# Computed formation energy and density of selected crystals of three elements

The table lists the formation energy and density of 16 crystals of three elements, calculated with r2SCAN in the unnamed code.

```
crystal            formation energy (eV/atom)  density (g/cm³)
WMoN2 (P6_3/mmc)                      -0.3526           12.734
RhIrMo6 (Pm-3)                        -0.0406           11.841
InAu3O2 (Pmma)                        -0.1342           10.610
Pt4SiGe5 (Imm2)                       -0.0001            8.943
AlCu2Mo3 (P4/mmm)                      0.1222            8.689
Ag6TeO6 (R-3)                         -0.4810            7.782
Ni3Sn2O2 (R-3m)                       -0.5001            7.265
MgPb2H6 (I4/mmm)                       0.2921            6.700
GeSb2Te4 (R-3m)                        0.0462            6.562
Zn2HgS3 (P1)                          -0.5789            6.025
ZrNiSi2 (Pmn2_1)                      -0.6444            6.012
Ti3InC (Pm-3m)                        -0.6784            5.927
Cu3AsSe4 (P-43m)                      -0.1879            5.628
Sr3SiO (Pnma)                         -1.4905            3.971
NaV2O5 (Pmmn)                         -2.5672            3.493
CaCrO4 (I4_1/amd)                     -2.5300            3.171
```

- The density of WMoN2, 12.734 g/cm³, is the highest value in the table, and that of CaCrO4, 3.171 g/cm³, is the lowest.
- As a tendency, the density increases with the formation energy, so crystals with a higher formation energy mostly show a higher density.
- The tendency does not hold for MgPb2H6 and WMoN2. Although the formation energy of MgPb2H6 is higher (0.2921 eV/atom against -0.3526 eV/atom), its density is lower (6.700 g/cm³ against 12.734 g/cm³).
- Grouping the crystals shows that the 3 which contain molybdenum reach a mean density of 11.088 g/cm³, against 6.315 g/cm³ for the others.